# Crystals of space group Cm, densities

The numbers in this table are calculated, not measured: densities for 19 crystals of space group Cm, from MACE-MPA-0 runs in MACE. Mean atomic mass is worked out from the formula, not computed in the runs.

| crystal | mean atomic mass (u) | density (g/cm³) |
|---|---|---|
| AlB3P4 | 22.9 | 2.8 |
| MgBe3O4 | 14.4 | 2.9 |
| MgZnS2 | 38.5 | 2.9 |
| Al2InBP4 | 37.9 | 3.2 |
| Sc2TiSiO7 | 25.3 | 3.3 |
| Mg2ZrGeN4 | 33.6 | 3.6 |
| YSc3Si6N8O6 | 25.0 | 3.6 |
| Y3AlSi6N8O6 | 27.9 | 4.0 |
| Si7Ge8C | 49.4 | 4.0 |
| Si5GeSnC3 | 36.8 | 4.2 |
| AlGa4InAs2P4 | 57.9 | 4.2 |
| MgZn2CdSe4 | 72.9 | 4.6 |
| MgZn5Te6 | 93.1 | 5.0 |
| MgZr2ZnO6 | 36.8 | 5.3 |
| In5Sb2As3 | 104.2 | 5.4 |
| SnSeO | 71.2 | 5.7 |
| VMoSiGe3 | 65.5 | 7.4 |
| Zr2HfMoC2N2 | 63.6 | 8.6 |
| TaNb3VN5 | 58.1 | 9.1 |

The density of TaNb3VN5 is highest in the table at 9.1 g/cm³, while that of AlB3P4 is lowest at 2.8 g/cm³. There is a general tendency for a higher mean atomic mass to come with a higher density. MgZnS2 and Y3AlSi6N8O6 don't fit this. The mean atomic mass of MgZnS2 is higher (38.5 u vs. 27.9 u), but its density of 2.9 g/cm³ is lower than the 4.0 g/cm³ of Y3AlSi6N8O6. The lower density of MgZnS2 comes from its atoms taking up more room: 21.672 Å³ per atom for MgZnS2, 11.705 Å³ for Y3AlSi6N8O6. That outweighs the heavier atoms, since density is mean atomic mass over volume per atom. MgZn5Te6 also goes against the trend when compared with TaNb3VN5. It has the higher mean atomic mass, 93.1 u to 58.1 u, and still its density of 5.0 g/cm³ is lower than the 9.1 g/cm³ found for TaNb3VN5. MgZn5Te6 has the heavier atoms, yet it is less dense than TaNb3VN5. The reason is that they take up more room, 30.715 Å³ per atom against 10.574 Å³, and density is mean atomic mass divided by volume per atom. The mean atomic mass of AlGa4InAs2P4 (57.9 u) is almost that of TaNb3VN5 (58.1 u), while the density is 4.2 g/cm³ for AlGa4InAs2P4 and 9.1 g/cm³ for TaNb3VN5.